**Crystals that contain oxygen: density, formation energy and band gap**

The following table collects calculated density, formation energy and band gap for 13 crystals that contain oxygen. We obtain them with PBE in CP2K.

| crystal | density (g/cm³) | formation energy (eV/atom) | band gap (eV) |
|---|---|---|---|
| LuYAl2O6 (R32) | 6.7 | -3.25 | 5.286 |
| La3YO6 (Cm) | 6.2 | -3.36 | 3.860 |
| BaHf2PbO6 (I4mm) | 9.1 | -3.03 | 3.378 |
| ZrHf2TiO8 (I-4) | 7.8 | -3.39 | 3.329 |
| CaHfSnPbO6 (Pmm2) | 7.5 | -2.30 | 2.853 |
| CdSiGeSnO7 (P1) | 5.2 | -1.75 | 1.921 |
| Sr2SnPbO6 (C2/m) | 6.6 | -1.88 | 0.738 |
| FePO4 (Cmcm) | 3.7 | -1.77 | 0.000 |
| AlPb2BiO6 (Fm-3m) | 9.2 | -1.35 | 0.000 |
| Y2CO (R-3m) | 5.6 | -1.76 | 0.000 |
| ZnGa2PbO6 (P-6m2) | 6.7 | -0.99 | 0.000 |
| TaMoO4 (P-42_1m) | 8.2 | -2.28 | 0.000 |
| ZrNbPb2O6 (P4/mmm) | 8.1 | -2.19 | 0.000 |

When we move to crystals whose formation energy is higher, the band gap mostly becomes smaller. Compare CdSiGeSnO7 with TaMoO4: the formation energy is -1.75 eV/atom for CdSiGeSnO7 and -2.28 eV/atom for TaMoO4, while the band gap is 1.921 eV and 0.000 eV. So the crystal with the higher formation energy here has the larger band gap. Compare CaHfSnPbO6 and TaMoO4: the formation energy is -2.30 eV/atom and -2.28 eV/atom, nearly equal, while the band gap is 2.853 eV and 0.000 eV.